# Calculated formation energy, mean nearest-neighbour distance and density across crystals that contain nitrogen

Quantum ESPRESSO was used to compute the formation energy, mean nearest-neighbour distance and density of 13 crystals that contain nitrogen with PBEsol. The table collects the results. The mean atomic mass is not a calculated result. It follows directly from each formula.

```
crystal     structure  mean atomic mass (u)  formation energy (eV/atom)  mean nearest-neighbour distance (Å)  density (g/cm³)
BN            WC type                 12.41                       1.092                               1.8009              3.6
SrLi4N2      I4_1/amd                 20.48                      −0.512                               2.0538              2.5
Ti5CN4           R-3m                 30.74                      −1.765                               2.1052              5.4
YSc2N3         P2_1/m                 36.81                      −1.982                               2.2467              5.0
NbV2N3          P-62m                 39.47                      −1.252                               1.9502              6.6
Ti2Nb2CN3        Cmmm                 41.95                      −1.404                               2.1362              6.9
Zr3TiNb2N6       C2/m                 49.28                      −1.687                               2.1919              7.5
InBAsN           P3m1                 53.64                      −0.100                               1.8397              6.0
HfTiNbN3         P3m1                 60.21                      −1.702                               2.1640              9.6
ZrHf2VN4         P3m1                 69.40                      −1.643                               2.1901             10.7
Ta2NbCN2         Amm2                 82.47                      −1.028                               2.0893             12.0
Hf5SnN6          C2/m                 91.27                      −1.418                               2.2297             12.6
Hf4N3          I4/mmm                108.00                      −1.688                               2.2084             13.8
```

Crystals with a higher formation energy mostly have a smaller mean nearest-neighbour distance. The rule is not strict, though. Hf5SnN6 and Ti5CN4 go against the trend. The formation energy is −1.418 eV/atom for Hf5SnN6 and −1.765 eV/atom for Ti5CN4. But the mean nearest-neighbour distance is 2.2297 Å for Hf5SnN6 and 2.1052 Å for Ti5CN4, so it is larger for Hf5SnN6. The mean nearest-neighbour distance ranges from 1.8009 Å for BN up to 2.2467 Å for YSc2N3.